The table below lists the bulk modulus and volume per atom of 10 crystals of two elements, calculated with SCAN in VASP 6.6.1. The mean atomic mass was obtained from the formula and not from the calculations.

```json
[
  {"crystal": "AlSb", "structure": "wurtzite", "mean atomic mass (u)": 74, "bulk modulus (GPa)": 56, "volume per atom (Å³)": 29.39},
  {"crystal": "InAs", "structure": "wurtzite", "mean atomic mass (u)": 95, "bulk modulus (GPa)": 60, "volume per atom (Å³)": 28.25},
  {"crystal": "SiSn", "structure": "zinc blende", "mean atomic mass (u)": 73, "bulk modulus (GPa)": 64, "volume per atom (Å³)": 27.26},
  {"crystal": "ZnSe", "structure": "zinc blende", "mean atomic mass (u)": 72, "bulk modulus (GPa)": 68, "volume per atom (Å³)": 22.45},
  {"crystal": "SiGe", "structure": "zinc blende", "mean atomic mass (u)": 50, "bulk modulus (GPa)": 85, "volume per atom (Å³)": 21.33},
  {"crystal": "CdAg", "structure": "CsCl type", "mean atomic mass (u)": 110, "bulk modulus (GPa)": 94, "volume per atom (Å³)": 18.47},
  {"crystal": "Ge5C3", "structure": "P-43m", "mean atomic mass (u)": 50, "bulk modulus (GPa)": 137, "volume per atom (Å³)": 14.54},
  {"crystal": "CuPd", "structure": "CsCl type", "mean atomic mass (u)": 85, "bulk modulus (GPa)": 181, "volume per atom (Å³)": 13.04},
  {"crystal": "TaC", "structure": "rock salt", "mean atomic mass (u)": 96, "bulk modulus (GPa)": 349, "volume per atom (Å³)": 10.98},
  {"crystal": "TiO2", "structure": "P4_2/mnm", "mean atomic mass (u)": 27, "bulk modulus (GPa)": 237, "volume per atom (Å³)": 10.41}
]
```

The highest bulk modulus in the table is that of TaC, at 349 GPa, whereas AlSb, at 56 GPa, has the lowest. In general, a larger volume per atom is accompanied by a lower bulk modulus. An exception is TaC: its volume per atom (10.98 Å³) is larger than that of TiO2 (10.41 Å³), yet its bulk modulus (349 GPa) is higher than that of TiO2 (237 GPa).